### Calculated values of band gap, minimum optical phonon frequency, effective electron mass and maximum zone-centre phonon frequency without LO shift across crystals of space group R3 that contain nitrogen

The table below lists the calculated band gap, minimum optical phonon frequency, effective electron mass and maximum zone-centre phonon frequency without LO shift of 6 crystals of space group R3 that contain nitrogen. All values were obtained with PBE in the unnamed code.

<table>
<tr><th>crystal</th><th>band gap (eV)</th><th>min. optical phonon at Γ (cm⁻¹)</th><th>electron mass (mₑ)</th><th>max. phonon at Γ, no LO shift (cm⁻¹)</th></tr>
<tr><td>Sc2AlN3</td><td>1.82</td><td>165.1</td><td>0.8</td><td>681.50</td></tr>
<tr><td>Zr3Ge3N8</td><td>1.17</td><td>55.1</td><td>0.4</td><td>786.43</td></tr>
<tr><td>Hf3Ge3N8</td><td>1.13</td><td>58.9</td><td>0.3</td><td>803.92</td></tr>
<tr><td>Sc3Al2GaN6</td><td>2.73</td><td>131.4</td><td>0.3</td><td>660.30</td></tr>
<tr><td>Sc3GaIn2N6</td><td>1.57</td><td>104.1</td><td>0.2</td><td>599.23</td></tr>
<tr><td>Ge3Sn3N8</td><td>0.46</td><td>92.2</td><td>0.1</td><td>775.97</td></tr>
</table>

The minimum optical phonon frequency and the band gap largely move together, so a higher minimum optical phonon frequency mostly comes with a larger band gap. Compare Ge3Sn3N8 with Zr3Ge3N8. The minimum optical phonon frequency is higher for Ge3Sn3N8 (92.2 cm⁻¹ against 55.1 cm⁻¹), but the band gap of Ge3Sn3N8 is smaller (0.46 eV against 1.17 eV). The mean band gap is 0.92 eV among the 3 crystals that contain germanium and 2.04 eV among the rest. The values of the band gap span from 0.46 eV, found for Ge3Sn3N8, to 2.73 eV, found for Sc3Al2GaN6.